Here are 10 crystals that contain sulfur. Their density and volume per atom were calculated with optB88-vdW in CP2K. Mean atomic masses are from the formulas, not from the runs.

| crystal | structure | density (g/cm³) | mean atomic mass (u) | volume per atom (Å³) |
|---|---|---|---|---|
| HgS | P6_3mc | 7.1 | 116.33 | 27.3 |
| Hf3ReS8 | P-6m2 | 6.4 | 81.51 | 21.1 |
| CdSnS2 | P-6m2 | 3.8 | 73.81 | 31.9 |
| WS3 | P6/mmm | 4.2 | 70.00 | 27.9 |
| Y4As2S3 | P-6m2 | 4.3 | 66.85 | 25.6 |
| Mg2Cd2TeS3 | R3m | 3.8 | 62.15 | 27.1 |
| CoSBr | Pmmn | 4.7 | 56.97 | 20.1 |
| TeS3 | R-3c | 4.2 | 55.95 | 22.0 |
| ZrMoS4 | P2/m | 4.4 | 52.57 | 19.8 |
| SiSeS | P3m1 | 3.8 | 46.37 | 20.4 |

A larger volume per atom usually goes with a higher mean atomic mass. Mg2Cd2TeS3 breaks the pattern relative to Hf3ReS8, with a larger volume per atom (27.1 Å³ vs 21.1 Å³) but a lower mean atomic mass (62.15 u vs 81.51 u). At 31.9 Å³, the volume per atom of CdSnS2 is the largest here. The volume per atom of ZrMoS4, 19.8 Å³, is the smallest.